**The minimum direct gap, ionisation energy and electron affinity of films with (11-20) faces that contain nitrogen compared**

For this exercise we take 9 films with (11-20) faces that contain nitrogen and tabulate their minimum direct gap, ionisation energy and electron affinity, values that were calculated with PBE using CP2K. The crystal structures used here had been relaxed beforehand with another method, PBEsol.

```json
[
  {"crystal": "ScAlGaN3(11-20)", "crystal structure": "P3m1", "film": "8.1 Å", "minimum direct gap (eV)": 1.8, "ionisation energy (eV)": 4.53, "electron affinity (eV)": 2.7},
  {"crystal": "Al2PN(11-20)", "crystal structure": "R3m", "film": "6.9 Å", "minimum direct gap (eV)": 1.4, "ionisation energy (eV)": 5.38, "electron affinity (eV)": 4.0},
  {"crystal": "Sc5Al3B2N10(11-20)", "crystal structure": "–", "film": "8 Å, B at the surface", "minimum direct gap (eV)": 1.0, "ionisation energy (eV)": 3.67, "electron affinity (eV)": 3.0},
  {"crystal": "B2PN(11-20)", "crystal structure": "P3m1", "film": "10.1 Å", "minimum direct gap (eV)": 0.9, "ionisation energy (eV)": 4.58, "electron affinity (eV)": 4.1},
  {"crystal": "InN(11-20)", "crystal structure": "wurtzite", "film": "7.1 Å", "minimum direct gap (eV)": 0.7, "ionisation energy (eV)": 5.43, "electron affinity (eV)": 4.8},
  {"crystal": "AlGaIn2N4(11-20)", "crystal structure": "R3m", "film": "8.3 Å", "minimum direct gap (eV)": 0.7, "ionisation energy (eV)": 5.14, "electron affinity (eV)": 4.5},
  {"crystal": "Ga2AsN(11-20)", "crystal structure": "R3m", "film": "5.4 Å", "minimum direct gap (eV)": 0.6, "ionisation energy (eV)": 4.90, "electron affinity (eV)": 4.5},
  {"crystal": "MgGeN2(11-20)", "crystal structure": "R-3m", "film": "8.9 Å", "minimum direct gap (eV)": 0.5, "ionisation energy (eV)": 4.36, "electron affinity (eV)": 3.8},
  {"crystal": "ZnGeN2(11-20)", "crystal structure": "R3m", "film": "8.0 Å", "minimum direct gap (eV)": 0.4, "ionisation energy (eV)": 5.50, "electron affinity (eV)": 5.1}
]
```

The minimum direct gap is largest for ScAlGaN3(11-20), at 1.8 eV, and smallest for ZnGeN2(11-20), at 0.4 eV. There is a general tendency for the electron affinity to be smaller in crystals whose minimum direct gap is larger, even if not every pair follows it. One exception is InN(11-20) compared with MgGeN2(11-20). Its minimum direct gap of 0.7 eV exceeds the 0.5 eV of MgGeN2(11-20), while its electron affinity of 4.8 eV is larger than the 3.8 eV of MgGeN2(11-20). Taking the 4 crystals that contain aluminium as one group, we find a mean minimum direct gap of 1.2 eV, and for all other crystals 0.6 eV.